The table below holds the volume per atom and band gap of 10 crystals of space group P4/nmm. All values were calculated with vdW-DF-C09 in SIESTA 5.4.2.

| crystal | volume per atom (Å³) | band gap (eV) |
|---|---|---|
| SnO | 17.7 | 0.000 |
| YIO | 22.9 | 3.300 |
| TiAg | 16.7 | 0.000 |
| SrClF | 19.0 | 6.215 |
| SrIF | 24.9 | 4.240 |
| TiAu | 16.6 | 0.000 |
| SrBrF | 20.9 | 5.442 |
| LaCuSeO | 17.7 | 1.763 |
| LaCoNiGe2 | 17.0 | 0.000 |
| GeSnO2 | 15.8 | 0.671 |

Where the band gap is larger, the volume per atom is mostly larger too. A counterexample is GeSnO2, whose band gap of 0.671 eV is larger than the 0.000 eV of SnO, while its volume per atom, 15.8 Å³, is smaller than the 17.7 Å³ found for SnO. Also contrary to the tendency, SrClF has a larger band gap than YIO, 6.215 eV compared with 3.300 eV, while its volume per atom, at 19.0 Å³, is smaller than the 22.9 Å³ found for YIO. At the extremes of volume per atom stand SrIF with 24.9 Å³ and GeSnO2 with 15.8 Å³. The volume per atom increases at each step of the series SrClF 19.0 Å³, SrBrF 20.9 Å³, SrIF 24.9 Å³, where a single element moves down its group. Among the crystals, 3 contain fluorine. Their mean volume per atom is 21.6 Å³, that of the others 17.8 Å³.